# Crystals of space group P2/m that contain oxygen: Debye temperature and mean nearest-neighbour distance

Each row of the table is one of 15 crystals of space group P2/m that contain oxygen. The columns hold Debye temperature and mean nearest-neighbour distance. These were obtained from calculations with MACE-MPA-0 in MACE.

| crystal | elastic Debye temperature (K) | mean nearest-neighbour distance (Å) |
|---|---|---|
| AlIn3Cu4O8 | 373.29 | 1.926 |
| Li4CoCuO4 | 555.83 | 2.001 |
| NaLiIr2O4 | 323.43 | 2.155 |
| HfCd4SnO8 | 333.54 | 2.154 |
| Cu2PdPtO4 | 269.96 | 1.984 |
| GaInCu2O4 | 393.50 | 1.919 |
| MgZn4CdO6 | 437.81 | 2.164 |
| Zr3GeO8 | 572.19 | 2.031 |
| TaNb2VO8 | 458.34 | 1.974 |
| Pb4TeSeSO | 151.67 | 2.749 |
| ScAlCu2O4 | 519.06 | 1.895 |
| Mg4HfSnO8 | 563.17 | 2.058 |
| InCu7O4 | 177.65 | 1.900 |
| Li4FeCuO4 | 535.00 | 2.003 |
| Li2GaInO4 | 507.29 | 2.110 |

The Debye temperature does not follow the mean nearest-neighbour distance in any clear way here. The mean nearest-neighbour distance is largest for Pb4TeSeSO (2.749 Å) and smallest for ScAlCu2O4 (1.895 Å).